Calculated maximum shift of a host atom, defect formation energy and outward shift of the neighbours of point defects in crystals that contain silicon

In this round I calculated maximum shift of a host atom, defect formation energy and outward shift of the neighbours for 7 point defects in crystals that contain silicon using VASP with PBEsol, and I list the values here.

```
crystal,crystal structure,defect,max. shift of a host atom (Å),defect formation energy (eV),mean outward shift of neighbours (Å)
Ni3PdRu4Si4,Pm,"Si vacancy (next to 6 Ni, 1 Pd and 2 Ru), cell of 23 atoms",0.16,3.6,0.0
Si3Ge3N8,Pm,"N vacancy (site 2 of 8), cell of 27 atoms",0.22,4.4,-0.1
MgSiAs2,I-42d,"Si-on-As antisite, cell of 32 atoms",0.13,1.7,0.0
Si3Ge3Sn2,Cm,"Ge-on-Si antisite (next to 3 Ge and 1 Sn), cell of 32 atoms",0.05,-0.1,0.0
TiIrSi,Pnma,"Ir vacancy, cell of 23 atoms",0.18,3.1,-0.2
SiGe4SnN8,C2/m,"Sn-on-Ge antisite (4-fold site), cell of 28 atoms",0.13,0.7,0.1
SiC3,R3m,"C-on-Si antisite, −0.75% biaxial strain in the (0001) plane, cell of 28 atoms",0.20,-0.4,-0.2
```

I see a general tendency for a larger maximum shift of a host atom to go with a smaller outward shift of the neighbours. The trend does not hold for the N vacancy in Si3Ge3N8 and the Ir vacancy in TiIrSi. Although the maximum shift of a host atom of the N vacancy in Si3Ge3N8 is larger (0.22 Å compared with 0.18 Å), its outward shift of the neighbours of −0.1 Å is larger than the −0.2 Å of the Ir vacancy in TiIrSi. Among these results, the Ge-on-Si antisite in Si3Ge3Sn2 has the smallest maximum shift of a host atom (0.05 Å) and the N vacancy in Si3Ge3N8 the largest maximum shift of a host atom (0.22 Å).

All defects I consider are neutral. Their energies refer to atoms exchanged with the pure elements.